# Young's modulus, maximum zone-centre phonon frequency without LO shift and Poisson's ratio: values for crystals that contain oxygen

Listed here are 11 crystals that contain oxygen with their Young's modulus, maximum zone-centre phonon frequency without LO shift and Poisson's ratio. The values were calculated with rigid-ion Morse, using LAMMPS.

| crystal | Young's modulus (GPa) | max. phonon at Γ, no LO shift (cm⁻¹) | Poisson's ratio |
|---|---|---|---|
| ZnO (zinc blende) | 105 | 472.20 | 0.38 |
| MgZn4O5 (P6_3mc) | 103 | 694.89 | 0.38 |
| SrSnO3 (cubic perovskite) | 232 | 722.00 | 0.25 |
| MgTiO3 (C2/m) | 103 | 814.81 | 0.38 |
| SnO2 (Pbcn) | 282 | 823.86 | 0.27 |
| CrFeO3 (R32) | 294 | 851.17 | 0.29 |
| Mg2SiGeO6 (C2/m) | 193 | 877.18 | 0.34 |
| ZrO2 (Pca2_1) | 392 | 889.76 | 0.27 |
| ZnGe2O5 (P-1) | 172 | 920.27 | 0.23 |
| ZrGeO4 (P4/nbm) | 253 | 941.60 | 0.34 |
| SnSiO4 (Pmma) | 61 | 1031.09 | 0.39 |

Crystals with a higher Young's modulus tend to have a lower Poisson's ratio, although the relation is not strict. One exception is CrFeO3: its Young's modulus of 294 GPa is higher than the 172 GPa of ZnGe2O5, but its Poisson's ratio, 0.29, is higher than that of ZnGe2O5, 0.23.